For 10 crystals of space group P4/mmm we ran PBE calculations in VASP. The table shows the resulting density and volume per atom. The mean atomic mass column is not computed by the method. It is fixed by the formula of each crystal.

```json
[
  {"crystal": "Cu2H3", "density (g/cm³)": 5.01, "volume per atom (Å³)": 8.62, "mean atomic mass (u)": 26},
  {"crystal": "AgPdS2", "density (g/cm³)": 6.76, "volume per atom (Å³)": 17.10, "mean atomic mass (u)": 70},
  {"crystal": "NbCrCl", "density (g/cm³)": 4.62, "volume per atom (Å³)": 21.58, "mean atomic mass (u)": 60},
  {"crystal": "Ga2O", "density (g/cm³)": 4.55, "volume per atom (Å³)": 18.90, "mean atomic mass (u)": 52},
  {"crystal": "GaAl3N4", "density (g/cm³)": 4.89, "volume per atom (Å³)": 8.78, "mean atomic mass (u)": 26},
  {"crystal": "BeSe4", "density (g/cm³)": 4.66, "volume per atom (Å³)": 23.16, "mean atomic mass (u)": 65},
  {"crystal": "CsNdBr4", "density (g/cm³)": 2.78, "volume per atom (Å³)": 59.45, "mean atomic mass (u)": 99},
  {"crystal": "OsTe", "density (g/cm³)": 14.34, "volume per atom (Å³)": 18.40, "mean atomic mass (u)": 159},
  {"crystal": "NdCdC", "density (g/cm³)": 7.23, "volume per atom (Å³)": 20.56, "mean atomic mass (u)": 90},
  {"crystal": "WTe3Cl2", "density (g/cm³)": 3.78, "volume per atom (Å³)": 46.67, "mean atomic mass (u)": 106}
]
```

Crystals with a higher density tend to have a smaller volume per atom, though not in every case. Not every pair follows this. For OsTe the density is 14.34 g/cm³ and the volume per atom is 18.40 Å³. For Cu2H3 they are 5.01 g/cm³ and 8.62 Å³. So the higher density here comes with the larger volume per atom. Density is mean atomic mass over volume per atom, so a larger volume per atom can be outweighed by heavier atoms. That is what happens for OsTe: its mean atomic mass is 159 u, against 26 u for Cu2H3, and this makes it the denser crystal. The highest density in the table belongs to OsTe (14.34 g/cm³). The lowest density belongs to CsNdBr4 (2.78 g/cm³).